Listed in this table are 6 films with (100) faces that contain iridium, together with their work function and density of states near the Fermi level. All values were calculated with RPBE using SIESTA 5.4.2. Before these calculations, the structures were relaxed with a different method, PBE.

```
crystal	crystal structure	film	work function (eV)	DOS within 0.2 eV of the Fermi level (states/eV per atom)
AlCo3Ni2Ir2(100)	–	10 Å, Al at the surface	4.221	1.27
IrRu2(100)	Immm	5.4 Å	4.247	1.32
Co2NiIr(100)	–	10 Å, Co at the surface	4.199	1.25
Co3Ni2RhIr2(100)	–	10 Å, Rh at the surface	4.359	1.26
Rh5Ir(100)	C2/m	13.3 Å	4.731	1.44
Co3Ni2PtIr2(100)	–	10 Å, Pt at the surface	4.611	1.32
```

At the upper end of the range in work function stands Rh5Ir(100), with 4.731 eV. At the lower end stands Co2NiIr(100), with 4.199 eV. Taken as a whole, the table shows a higher density of states near the Fermi level for crystals whose work function is larger. The tendency does not hold for Co3Ni2RhIr2(100) and AlCo3Ni2Ir2(100). With a work function of 4.359 eV, Co3Ni2RhIr2(100) lies above AlCo3Ni2Ir2(100) at 4.221 eV, yet the density of states near the Fermi level of Co3Ni2RhIr2(100) is lower, with 1.26 states/eV per atom against 1.27 states/eV per atom.